The minimum direct gap and effective electron mass of crystals of space group C2/m that contain nitrogen

The table collects calculated minimum direct gap and effective electron mass for 6 crystals of space group C2/m that contain nitrogen. The method was LAK, and the program VASP. All structures had first been relaxed with PBEsol, and the calculations were then done on them. Note the difference in kind: the mean atomic mass comes from the formula, not from the calculations.

| crystal | mean atomic mass (u) | minimum direct gap (eV) | electron mass (mₑ) |
|---|---|---|---|
| ScAlN2 | 24.99 | 2.43 | 0.579 |
| Sc5Al2N7 | 26.91 | 1.96 | 0.341 |
| Y2ScInN4 | 49.20 | 2.02 | 0.404 |
| YGaInN3 | 52.58 | 1.61 | 0.160 |
| Y2ScAlN4 | 38.22 | 1.88 | 0.302 |
| Y2ScGaN4 | 43.56 | 1.97 | 0.340 |

Of all the crystals listed, ScAlN2 has the largest minimum direct gap (2.43 eV) and YGaInN3 the smallest (1.61 eV). Crystals with a larger effective electron mass mostly have a larger minimum direct gap as well. The tendency has exceptions. One is Sc5Al2N7, which has a larger effective electron mass than Y2ScGaN4 (0.341 mₑ against 0.340 mₑ) but a minimum direct gap of 1.96 eV, smaller than the 1.97 eV of Y2ScGaN4. Along Y2ScAlN4 1.88 eV, Y2ScGaN4 1.97 eV, Y2ScInN4 2.02 eV, where one element moves down its group while the rest stay the same, the minimum direct gap increases step by step.

These calculations cannot tell us whether every crystal listed can be made in practice, and several exist only on paper.